### Maximum zone-centre phonon frequency without LO shift, minimum optical phonon frequency and degree of spin polarisation near the Fermi level across crystals that contain titanium

I calculated the maximum zone-centre phonon frequency without LO shift, minimum optical phonon frequency and degree of spin polarisation near the Fermi level for 6 crystals that contain titanium with PBEsol, using SIESTA, and put the results in the table below.

```json
[
  {"crystal": "TiCoCu2 (Pmmm)", "max. phonon at Γ, no LO shift (cm⁻¹)": 301.2, "min. optical phonon at Γ (cm⁻¹)": 99, "degree of spin polarisation (%)": 20},
  {"crystal": "TiHI (P6_3/mmc)", "max. phonon at Γ, no LO shift (cm⁻¹)": 2076.6, "min. optical phonon at Γ (cm⁻¹)": -284, "degree of spin polarisation (%)": 99},
  {"crystal": "TiCu (NiAs type)", "max. phonon at Γ, no LO shift (cm⁻¹)": 333.1, "min. optical phonon at Γ (cm⁻¹)": 123, "degree of spin polarisation (%)": 32},
  {"crystal": "LaTiPt2 (Heusler)", "max. phonon at Γ, no LO shift (cm⁻¹)": 172.6, "min. optical phonon at Γ (cm⁻¹)": 36, "degree of spin polarisation (%)": 39},
  {"crystal": "TiVSi (half-Heusler)", "max. phonon at Γ, no LO shift (cm⁻¹)": 325.9, "min. optical phonon at Γ (cm⁻¹)": 177, "degree of spin polarisation (%)": 25},
  {"crystal": "TiAu2 (I4/mmm)", "max. phonon at Γ, no LO shift (cm⁻¹)": 223.1, "min. optical phonon at Γ (cm⁻¹)": 134, "degree of spin polarisation (%)": 31}
]
```

Of all the crystals listed, TiHI has the highest degree of spin polarisation near the Fermi level and TiCoCu2 the lowest degree of spin polarisation near the Fermi level: 99 % and 20 %, respectively. There is a general tendency for the degree of spin polarisation near the Fermi level to be lower where the minimum optical phonon frequency is higher, with some exceptions. It doesn't hold for TiAu2 and TiCoCu2. With 134 cm⁻¹ against 99 cm⁻¹, TiAu2 has the higher minimum optical phonon frequency of the two, yet its degree of spin polarisation near the Fermi level (31 %) is higher than that of TiCoCu2 (20 %). If you see negative values among the phonon frequencies below, read them as imaginary frequencies. They tell you the structure isn't stable as it stands.